Calculations with PBEsol in the unnamed plane-wave code gave the change in volume per atom, density of states near the Fermi level and distance to the site's neighbours of the 7 bismuth-doped crystals listed here.

```json
[
  {"crystal": "Sr2RuO4", "crystal structure": "I4/mmm", "defect": "Bi-doped, cell of 35 atoms", "change in volume (%)": 5.2, "DOS within 0.4 eV of the Fermi level (states/eV per atom)": 0.417, "mean distance to neighbours (Å)": 2.18},
  {"crystal": "VO2", "crystal structure": "P4_2/mnm", "defect": "Bi-doped, cell of 24 atoms", "change in volume (%)": 7.1, "DOS within 0.4 eV of the Fermi level (states/eV per atom)": 0.442, "mean distance to neighbours (Å)": 2.23},
  {"crystal": "RuO2", "crystal structure": "Pa-3", "defect": "Bi-doped, cell of 24 atoms", "change in volume (%)": 6.2, "DOS within 0.4 eV of the Fermi level (states/eV per atom)": 0.579, "mean distance to neighbours (Å)": 2.24},
  {"crystal": "BaRuO3", "crystal structure": "R-3m", "defect": "Bi-doped, cell of 30 atoms", "change in volume (%)": 7.3, "DOS within 0.4 eV of the Fermi level (states/eV per atom)": 0.560, "mean distance to neighbours (Å)": 2.33},
  {"crystal": "CdO", "crystal structure": "rock salt", "defect": "Bi-doped, cell of 32 atoms", "change in volume (%)": 2.5, "DOS within 0.4 eV of the Fermi level (states/eV per atom)": 0.049, "mean distance to neighbours (Å)": 2.38},
  {"crystal": "Cu3SbSe4", "crystal structure": "Pmn2_1", "defect": "Bi-doped, cell of 32 atoms", "change in volume (%)": 0.9, "DOS within 0.4 eV of the Fermi level (states/eV per atom)": 0.427, "mean distance to neighbours (Å)": 2.74},
  {"crystal": "PtSi", "crystal structure": "Pnma", "defect": "Bi-doped, cell of 32 atoms", "change in volume (%)": 4.3, "DOS within 0.4 eV of the Fermi level (states/eV per atom)": 0.317, "mean distance to neighbours (Å)": 2.89}
]
```

A higher density of states near the Fermi level mostly went together with a larger change in volume per atom. Not every crystal followed this tendency. Bi-doped Cu3SbSe4, with a density of states near the Fermi level of 0.427 states/eV per atom, had a higher density of states near the Fermi level than Bi-doped PtSi (0.317 states/eV per atom), yet its change in volume per atom of 0.9 % was smaller than the 4.3 % of Bi-doped PtSi. Taken separately, the 3 crystals that contain ruthenium averaged 0.519 states/eV per atom in density of states near the Fermi level, while the others averaged 0.309 states/eV per atom.